# Longitudinal speed of sound, density of states near the Fermi level and bulk modulus across crystals that contain platinum, computed values

Each of the 8 crystals that contain platinum in the table was calculated with PBEsol in VASP 6.6.1, and the columns give the longitudinal speed of sound, density of states near the Fermi level and bulk modulus that came out.

```
crystal,structure,longitudinal speed of sound (km/s),DOS within 0.2 eV of the Fermi level (states/eV per atom),bulk modulus (GPa)
CdPt,P4/mmm,4.01,0.272,170
NiPt3,Cu3Au type,4.60,1.589,272
AgAuPt2,C2/m,4.01,0.490,214
Ga3Pt2,P-3m1,4.17,0.227,153
PtRu,P4/mmm,5.59,1.339,320
PtRhRu2,I4/mmm,6.20,1.203,322
Ag3Pt,P6_3/mmc,3.99,0.290,152
LiPt5,P6/mmm,4.30,0.683,188
```

The highest longitudinal speed of sound belongs to PtRhRu2 (6.20 km/s), the lowest longitudinal speed of sound to Ag3Pt (3.99 km/s). Most crystals with a higher bulk modulus also show a higher longitudinal speed of sound, but this holds as a tendency rather than a rule. An example that breaks the trend is AgAuPt2, which has a higher bulk modulus than Ga3Pt2 (214 GPa and 153 GPa) but a longitudinal speed of sound that is lower (4.01 km/s and 4.17 km/s).